### Calculated net spin moment per atom, degree of spin polarisation near the Fermi level and density of states near the Fermi level of crystals that contain gold

Listed below are the net spin moment per atom, degree of spin polarisation near the Fermi level and density of states near the Fermi level of 11 crystals that contain gold. All values were obtained from calculations with r2SCAN in VASP 6.6.1. All calculations were performed on structures previously relaxed with PBEsol.

| crystal | structure | net moment per atom (μB) | degree of spin polarisation (%) | DOS within 0.2 eV of the Fermi level (states/eV per atom) |
|---|---|---|---|---|
| Mn2Au2SbAs | P4mm | 0.029 | 5.4 | 0.375 |
| VAuSeO | Pmm2 | 0.339 | 26.8 | 0.453 |
| CeAuSn | P6_3mc | 0.346 | 88.2 | 0.667 |
| CoAu3 | Cu3Au type | 0.506 | 15.9 | 0.378 |
| Co2AuSn | P-6m2 | 0.714 | 35.4 | 0.554 |
| ErCoAuB2 | I-4m2 | 0.778 | 8.3 | 0.469 |
| MnAu4 | I4/m | 0.857 | 5.3 | 0.283 |
| CrAu3 | Cu3Au type | 1.161 | 14.8 | 0.322 |
| Mn2Ni4AuPd | Pmmm | 1.314 | 47.3 | 0.521 |
| Co3Au | Cu3Au type | 1.405 | 64.7 | 0.707 |
| MnAuP | P-62m | 1.426 | 22.4 | 0.581 |

Crystals with a higher density of states near the Fermi level mostly have a higher degree of spin polarisation near the Fermi level as well. An exception is found in ErCoAuB2 and CoAu3: ErCoAuB2 has the higher density of states near the Fermi level of the two (0.469 states/eV per atom against 0.378 states/eV per atom), yet its degree of spin polarisation near the Fermi level is lower than that of CoAu3 (8.3 % against 15.9 %).

A further exception is given by MnAuP and Mn2Ni4AuPd. The higher density of states near the Fermi level is found for MnAuP (0.581 states/eV per atom against 0.521 states/eV per atom), yet its degree of spin polarisation near the Fermi level (22.4 %) is lower than that of Mn2Ni4AuPd (47.3 %). In this set, the density of states near the Fermi level is highest for Co3Au and lowest for MnAu4, with values of 0.707 states/eV per atom and 0.283 states/eV per atom.